## Table of computed mean nearest-neighbour distance and density of states near the Fermi level for crystals that contain silicon

We compute the mean nearest-neighbour distance and density of states near the Fermi level of 8 crystals that contain silicon with PBEsol, using GPAW, and collect the results in the table below. We obtain the mean atomic mass from the chemical formula, not from the calculations.

```
crystal      structure  mean nearest-neighbour distance (Å)  DOS within 0.2 eV of the Fermi level (states/eV per atom)  mean atomic mass (u)
Si3Sn            Fm-3m                               2.8368                                                      0.598                 50.74
Hf2Si3Ge            C2                               2.6437                                                      0.307                 85.64
HfSi2             Fddd                               2.6274                                                      0.307                 78.22
VWMoSi6           Fmm2                               2.5726                                                      0.332                 55.47
Pd2Ir2Si3Ge         Pm                               2.4216                                                      0.234                 94.27
Rh3Si2           P-3m1                               2.4042                                                      0.244                 72.98
ZnSiAs2           P3m1                               2.3652                                                      0.233                 60.83
ZnSiB2C         Pmn2_1                               1.8391                                                      0.112                 25.42
```

The highest density of states near the Fermi level belongs to Si3Sn (0.598 states/eV per atom) and the lowest density of states near the Fermi level to ZnSiB2C (0.112 states/eV per atom). A higher density of states near the Fermi level mostly goes with a larger mean nearest-neighbour distance in this set. The trend does not hold for VWMoSi6 and Hf2Si3Ge. Although the density of states near the Fermi level of VWMoSi6 is higher (0.332 states/eV per atom against 0.307 states/eV per atom), its mean nearest-neighbour distance is smaller (2.5726 Å against 2.6437 Å).